Calculations with PBEsol in Quantum ESPRESSO 7.5 give the band gap and formation energy of 13 crystals of space group Imm2 that contain phosphorus, collected in the table. The column of mean atomic mass is derived from the formula alone.

```
crystal,band gap (eV),formation energy (eV/atom),mean atomic mass (u)
GaIn2Sb2P,0.00,-0.087,96
Ta2AsP,0.00,-0.803,117
In7As3P3N,0.00,-0.104,81
In5Sb3P2,0.00,-0.097,100
In5P3N2,0.00,-0.041,70
Al2GaBi2P,0.00,-0.043,95
Al2GaSb2P,0.41,-0.205,66
AlGa2InAsP3,0.80,-0.350,56
AlGaIn3P5,1.06,-0.304,60
Al3In2P5,1.16,-0.420,47
AlGa4In2P7,1.25,-0.356,54
Al2GaAs2P,1.33,-0.428,51
CsTlP2S6,1.65,-0.533,59
```

A higher mean atomic mass mostly goes with a smaller band gap. Compared with Al3In2P5, CsTlP2S6 has a higher mean atomic mass, 59 u against 47 u, and nevertheless a larger band gap, 1.65 eV against 1.16 eV.